### Calculated ionisation energy, electron affinity and minimum direct gap of films that contain silver

Below are the ionisation energy, electron affinity and minimum direct gap of 10 films that contain silver. The values come from PBEsol calculations done in VASP, not from measurement. The geometries used here come from an earlier relaxation with PBE.

```
crystal,crystal structure,film,ionisation energy (eV),electron affinity (eV),minimum direct gap (eV)
AgCl(001),rock salt,8.4 Å,5.640,4.6,2.40
AgBiS(010),Pnma,6.6 Å,4.870,4.4,0.72
CuAgBr2(11-20),R3m,8.4 Å,5.273,4.3,0.96
BaAg2SnSe4(010),I222,11.6 Å,5.350,4.3,1.05
AlAgSe2(110),I-42d,10.7 Å,5.813,4.2,1.66
AlAgO2(11-20),R-3m,8.7 Å,5.341,4.0,1.36
AgGaS2(110),I-42d,4.1 Å,6.362,3.9,2.64
CuAgCl2(11-20),P3m1,3.9 Å,5.218,3.8,1.41
TlAgTe(010),Pnma,4.9 Å,3.760,3.2,0.51
BaAg2S2(11-20),P-3m1,8.8 Å,4.135,3.1,1.01
```

The minimum direct gap and the ionisation energy broadly follow each other in this table: where one is larger, the other is mostly higher. An example that does not fit is CuAgCl2(11-20), whose minimum direct gap (1.41 eV) is larger than that of BaAg2SnSe4(010) (1.05 eV), although its ionisation energy (5.218 eV) is lower than that of BaAg2SnSe4(010) (5.350 eV). The minimum direct gap ranges from 0.51 eV for TlAgTe(010) to 2.64 eV for AgGaS2(110).